The table below lists the maximum shift of a host atom and outward shift of the neighbours of 10 point defects in crystals that contain arsenic, all of which were calculated with PBEsol in VASP.

| crystal | crystal structure | defect | max. shift of a host atom (Å) | mean outward shift of neighbours (Å) |
|---|---|---|---|---|
| Li2Mg3As2Se | P4/mmm | Mg vacancy (6-fold site), cell of 31 atoms | 0.30 | 0.135 |
| AlGaIn2As4 | R3m | Al-on-As antisite (next to 1 Ga and 3 In), cell of 32 atoms | 0.09 | 0.028 |
| Al4Ga2As5P | P3m1 | Ga-on-As antisite (site 4 of 5), cell of 36 atoms | 0.11 | 0.026 |
| Sr2Sc2As2C | P-6m2 | Sc vacancy (6-fold site), cell of 27 atoms | 0.30 | -0.015 |
| Ca2AsCl | P3m1 | As vacancy, cell of 35 atoms | 0.16 | -0.025 |
| AlGaInAs3 | P3m1 | As vacancy (next to 1 Al and 3 Ga), cell of 23 atoms | 0.59 | -0.191 |
| Al2Ga2InAs5 | R3m | Al vacancy (site 1 of 2), cell of 29 atoms | 0.32 | -0.225 |
| GaAs | zinc blende | As vacancy, cell of 31 atoms | 0.26 | -0.261 |
| In6SbAs5 | P3m1 | In vacancy (site 1 of 6), cell of 35 atoms | 0.47 | -0.351 |
| Ga2SbAs | P-4m2 | Sb vacancy, cell of 31 atoms | 0.70 | -0.513 |

Within the table, the Sb vacancy in Ga2SbAs has the largest maximum shift of a host atom, at 0.70 Å, while the Al-on-As antisite in AlGaIn2As4 has the smallest, at 0.09 Å. A general tendency emerges from the data, in that a smaller outward shift of the neighbours is usually found in crystals with a larger maximum shift of a host atom. Not all crystals follow the trend, as the Mg vacancy in Li2Mg3As2Se and the As vacancy in Ca2AsCl show. The maximum shift of a host atom is larger for the Mg vacancy in Li2Mg3As2Se (0.30 Å versus 0.16 Å), but the outward shift of the neighbours of the Mg vacancy in Li2Mg3As2Se, 0.135 Å, is larger than that of the As vacancy in Ca2AsCl, -0.025 Å.